Crystals that contain titanium compared by longitudinal speed of sound, maximum zone-centre phonon frequency without LO shift, Poisson's ratio and transverse speed of sound

What follows is a table of 8 crystals that contain titanium, each given with its longitudinal speed of sound, maximum zone-centre phonon frequency without LO shift, Poisson's ratio and transverse speed of sound. None of these figures was measured: they come from calculations with CHGNet 0.3.0, carried out in the chgnet package.

| crystal | longitudinal speed of sound (km/s) | max. phonon at Γ, no LO shift (cm⁻¹) | Poisson's ratio | transverse speed of sound (km/s) |
|---|---|---|---|---|
| Hf2TiNbO8 (P2) | 5.23 | 665 | 0.420 | 1.94 |
| Ti3GeS4O (P-6m2) | 5.29 | 915 | 0.367 | 2.42 |
| TiWO5 (Pmn2_1) | 6.10 | 879 | 0.366 | 2.80 |
| HfTi2NbO8 (Cmmm) | 6.73 | 644 | 0.340 | 3.31 |
| MgTi2NiO6 (R3) | 7.11 | 623 | 0.323 | 3.64 |
| TiV3O8 (P2/m) | 7.89 | 684 | 0.357 | 3.72 |
| SrTiAl2O6 (P4/mmm) | 8.42 | 907 | 0.299 | 4.51 |
| Ca2TiGeO6 (P4/mmm) | 8.52 | 784 | 0.279 | 4.72 |

Of all the entries, Ti3GeS4O shows the highest maximum zone-centre phonon frequency without LO shift and MgTi2NiO6 the lowest: 915 cm⁻¹ against 623 cm⁻¹. Knowing the Poisson's ratio of one of these crystals says little about its maximum zone-centre phonon frequency without LO shift.